# Results for crystals with the cubic perovskite structure: lattice parameter a and formation energy

SevenNet calculations at the SevenNet-0+D3(BJ) level provide the lattice parameter a and formation energy listed here for 8 crystals with the cubic perovskite structure. The mean atomic mass is not a calculated result but follows from the formula.

| crystal | a (Å) | mean atomic mass (u) | formation energy (eV/atom) |
|---|---|---|---|
| CsBaI3 | 6.59 | 130.2 | −1.926 |
| CsSrI3 | 6.37 | 120.2 | −1.926 |
| CsPbI3 | 6.30 | 144.2 | −1.271 |
| CsSnI3 | 6.16 | 126.5 | −1.247 |
| CsGeI3 | 5.88 | 117.2 | −1.160 |
| LaInO3 | 4.15 | 60.3 | −2.323 |
| KNbO3 | 4.04 | 36.0 | −2.531 |
| YAlO3 | 3.69 | 32.8 | −3.347 |

The largest lattice parameter a in the table belongs to CsBaI3 (6.59 Å), the smallest to YAlO3 (3.69 Å). In most cases, the crystals whose lattice parameter a is larger also have a higher mean atomic mass.

Compared with CsPbI3, CsBaI3 has the larger lattice parameter a (6.59 Å against 6.30 Å), yet its mean atomic mass, at 130.2 u against 144.2 u, is lower. The series CsGeI3 5.88 Å, CsSnI3 6.16 Å, CsPbI3 6.30 Å changes one element down a group, and each step raises the lattice parameter a.